**Point defects in crystals that contain iron: calculated density of states near the Fermi level, distance to the site's neighbours, maximum atomic spin moment and change in volume per atom**

Here we give the density of states near the Fermi level, distance to the site's neighbours, maximum atomic spin moment and change in volume per atom for 9 point defects in crystals that contain iron. These are calculated values, obtained with PBEsol in the unnamed code.

```
crystal    crystal structure                      defect  DOS within 0.4 eV of the Fermi level (states/eV per atom)  mean distance to neighbours (Å)  max. spin moment of an atom (μB)  change in volume (%)
FePt3                 P4/mmm  Ni-doped, cell of 32 atoms                                                      0.936                             2.68                             3.296                −1.005
FeCo2Ge              Heusler  Sn-doped, cell of 32 atoms                                                      1.107                             2.54                             2.819                 1.716
FeCoNi                  Imm2  Pt-doped, cell of 27 atoms                                                      1.171                             2.53                             2.588                 1.998
Fe3Ge               P6_3/mmc  Ni-doped, cell of 24 atoms                                                      0.872                             2.53                             2.149                −0.227
FeCo               CsCl type                     3.7% Sc                                                      0.833                             2.51                             2.780                 1.028
FeNi3             Cu3Au type                      25% Ti                                                      0.811                             2.50                             2.948                 1.795
Fe2Co3Ni3               Fmmm                    16.7% Al                                                      0.938                             2.50                             2.594                 1.415
Fe3Ge2                 P-6m2                    5.56% Al                                                      0.806                             2.49                             2.022                 0.823
FeNiP                  P-62m                    16.7% As                                                      0.652                             2.32                             1.313                 2.263
```

FeNiP with 16.7% As and Ni-doped FePt3 mark the lower and upper limits of the distance to the site's neighbours, with 2.32 Å and 2.68 Å respectively. Crystals with a higher density of states near the Fermi level tend to have a larger distance to the site's neighbours as well, though not without exceptions. The rule does not hold for every pair. Although Pt-doped FeCoNi has the higher density of states near the Fermi level (1.171 states/eV per atom, compared with 0.936 states/eV per atom for Ni-doped FePt3), its distance to the site's neighbours of 2.53 Å is smaller than the 2.68 Å of Ni-doped FePt3. If we split the table into crystals that contain nickel and those that do not, the 4 in the first group have a mean distance to the site's neighbours of 2.46 Å and the rest a mean of 2.55 Å.